**Data on mean nearest-neighbour distance and density for crystals that contain nickel**

Calculations with PBEsol in VASP 6.6.1 gave the mean nearest-neighbour distance and density shown here for 11 crystals that contain nickel. Unlike the other quantities, the mean atomic mass requires no calculation beyond the formula.

| crystal | mean atomic mass (u) | mean nearest-neighbour distance (Å) | density (g/cm³) |
|---|---|---|---|
| NiPd4PtSi3 (Pm) | 85 | 2.4138 | 10.4 |
| Co6NiPd (Pmm2) | 65 | 2.4394 | 9.8 |
| CoNi2Pt (R-3m) | 93 | 2.4685 | 13.0 |
| Al6CoNiCu4 (P2/m) | 44 | 2.4697 | 5.7 |
| Co2NiRh (Cmmm) | 70 | 2.5155 | 10.2 |
| Ni3Tc (Cu3Au type) | 68 | 2.5188 | 10.1 |
| Ni3Au3Sn2 (Pm) | 126 | 2.6070 | 13.5 |
| Ni4Ag5Sn3 (P3m1) | 94 | 2.6213 | 10.0 |
| NiAu2PdSn4 (P-3m1) | 129 | 2.6617 | 10.7 |
| Ni3Bi4 (C2/m) | 145 | 2.6893 | 11.8 |
| MnInNiAu (P4_2/mmc) | 106 | 2.7599 | 11.6 |

Where the mean atomic mass is higher, the density is mostly higher as well. Against the trend, NiAu2PdSn4, although its mean atomic mass (129 u) is higher than that of CoNi2Pt (93 u), has a density of 10.7 g/cm³, which is lower than the 13.0 g/cm³ of CoNi2Pt. Although the atoms of NiAu2PdSn4 are heavier than those of CoNi2Pt, NiAu2PdSn4 has the lower density, because its volume per atom of 20.05 Å³ exceeds the 11.89 Å³ of CoNi2Pt. Mean density: 11.9 g/cm³ for the 3 crystals that contain gold, 10.1 g/cm³ for the rest. Of all entries, Ni3Au3Sn2 has the highest density, 13.5 g/cm³, and Al6CoNiCu4 the lowest density, 5.7 g/cm³.